The following table contains calculated values of the Poisson's ratio, mean nearest-neighbour distance and Young's modulus for 20 crystals of space group Cm. The calculations were performed in the unnamed plane-wave code with PBEsol.

```
crystal	Poisson's ratio	mean nearest-neighbour distance (Å)	Young's modulus (GPa)
Sc3AlInN5	0.2270	2.156	334.8
Ti4Al3Si5	0.1907	2.558	238.6
AlGaInN3	0.2817	1.942	225.8
AlGa3PN3	0.2691	2.007	204.8
ZrHfGe2O8	0.3540	1.866	158.9
Ga5AsP4	0.2415	2.360	126.7
Al3Ga2InAs2P4	0.2684	2.390	105.4
Al6As5P	0.2696	2.428	103.1
Na2LiSc3N3Cl3	0.2424	2.326	100.5
AlGaIn2As4	0.2764	2.496	84.0
Ge3TeSeS	0.2190	2.615	77.6
Zn3Al3Sb2AsSe3	0.2836	2.472	76.6
Ge3Sn3Te3SeS2	0.2310	2.795	70.0
MgCu2SiSe3S	0.3408	2.274	68.4
Zn2AlAgSe3S	0.3357	2.361	65.6
Mg2ZnHgTeS3	0.3497	2.424	49.8
MgHgS2	0.3687	2.468	45.7
ZnCd2HgSe4	0.3578	2.537	45.5
MgCdSeS	0.3663	2.509	43.0
HgCdTe2	0.3501	2.812	37.4
```

The highest Young's modulus in the table belongs to Sc3AlInN5 (334.8 GPa). The lowest belongs to HgCdTe2 (37.4 GPa). In general, crystals with a higher Poisson's ratio have a lower Young's modulus, although the relation is not strict. The tendency is not followed by AlGaInN3 and Ge3TeSeS. Here AlGaInN3 has the higher Poisson's ratio, 0.2817 compared with 0.2190, while its Young's modulus of 225.8 GPa is higher than the value of 77.6 GPa for Ge3TeSeS. ZrHfGe2O8 and HgCdTe2 have almost equal Poisson's ratios, 0.3540 and 0.3501. Their Young's moduli, however, are clearly different: 158.9 GPa and 37.4 GPa.